This table lists the minimum direct gap and effective electron mass of 9 crystals that contain oxygen, as calculated with LDA+U in Quantum ESPRESSO. The crystal structures had been relaxed with r2SCAN before these calculations. No calculation is involved in the mean atomic mass, which is taken from the formula.

| crystal | minimum direct gap (eV) | electron mass (mₑ) | mean atomic mass (u) |
|---|---|---|---|
| MnSiO3 (R-3) | 4.1 | 0.40 | 26 |
| TiO2 (P4_2/nmc) | 2.9 | 0.84 | 27 |
| ZrO2 (P4_2/nmc) | 4.1 | 0.77 | 41 |
| BaTi2SnO6 (Amm2) | 2.3 | 0.98 | 45 |
| SnO2 (P4_2/nmc) | 1.1 | 0.15 | 50 |
| MgHf2O5 (Cmcm) | 4.8 | 0.48 | 58 |
| SrCaHf2O6 (Fm-3m) | 3.7 | 0.49 | 58 |
| HfO2 (P4_2/nmc) | 4.7 | 0.86 | 70 |
| HfTiPb2O6 (Fm-3m) | 2.5 | 0.26 | 74 |

Minimum direct gap shows no clear dependence on effective electron mass here. Averaged over the 3 crystals that contain titanium, the minimum direct gap is 2.6 eV. For the rest it is 3.8 eV.